The density of states near the Fermi level and Fermi velocity shown here for 8 crystals that contain tungsten were obtained by calculation, with PBE as the method and FLEUR MaX-R8.1 as the program. The geometry of each crystal comes from an earlier relaxation with r2SCAN. The mean atomic mass is not a calculated result. It follows directly from the formula.

| crystal | DOS within 0.2 eV of the Fermi level (states/eV per atom) | mean atomic mass (u) | mean Fermi velocity (×10⁵ m/s) |
|---|---|---|---|
| VWC2 (Pmm2) | 0.739 | 64.70 | 2.939 |
| TiWSiC (R3m) | 0.713 | 67.95 | 3.785 |
| WMoN2 (P3m1) | 0.659 | 76.95 | 3.623 |
| NbWC2 (Pmm2) | 0.618 | 75.19 | 3.631 |
| TaWC2 (Pmm2) | 0.617 | 97.20 | 3.656 |
| WMoSiN (Pmm2) | 0.405 | 80.47 | 3.751 |
| WMoSiGe (Pmm2) | 0.367 | 95.13 | 4.191 |
| ZrWC2 (P-6m2) | 0.174 | 74.77 | 5.022 |

The Fermi velocity and the density of states near the Fermi level tend to run against each other. Where the Fermi velocity is higher, the density of states near the Fermi level is mostly lower. TiWSiC does not fit this tendency: its Fermi velocity is higher than that of NbWC2 (3.785 ×10⁵ m/s against 3.631 ×10⁵ m/s), yet its density of states near the Fermi level is higher (0.713 states/eV per atom against 0.618 states/eV per atom). If we change only one element and move it down its group, the Fermi velocity rises at each step: VWC2 2.939 ×10⁵ m/s, NbWC2 3.631 ×10⁵ m/s, TaWC2 3.656 ×10⁵ m/s.